Band gap on the k-point mesh and maximum atomic spin moment across crystals that contain fluorine

Table of band gap on the k-point mesh and maximum atomic spin moment for 11 crystals that contain fluorine. The calculations were done in VASP with PBE+U. Gaps under 0.1 eV are given as zero.

```
crystal,structure,gap on the k-point mesh (eV),max. spin moment of an atom (μB)
LiGaFeF6,P321,3.2,3.79
K3MgFe2F9,Cmmm,3.5,3.79
FeCu2O2F,P-3m1,0.0,4.20
CsCrPdF6,Imma,0.5,2.87
MnFeO2F2,Pmc2_1,0.1,4.29
NaHf2FeF11,C2/m,4.4,3.80
Mn3OF5,C2/m,1.0,4.69
Co3TeF12,I4/mmm,0.8,3.25
KCoCu2F7,C2/c,0.5,2.78
LiMnBiF6,P321,3.9,4.68
CsK3Cr2F12,P-4m2,1.9,2.01
```

The maximum atomic spin moment of Mn3OF5 is largest in the table at 4.69 μB, while that of CsK3Cr2F12 is smallest at 2.01 μB. Sorting by band gap on the k-point mesh leaves the maximum atomic spin moment column without any clear trend. The 3 crystals that contain manganese have a mean maximum atomic spin moment of 4.55 μB. For the others the mean is 3.31 μB.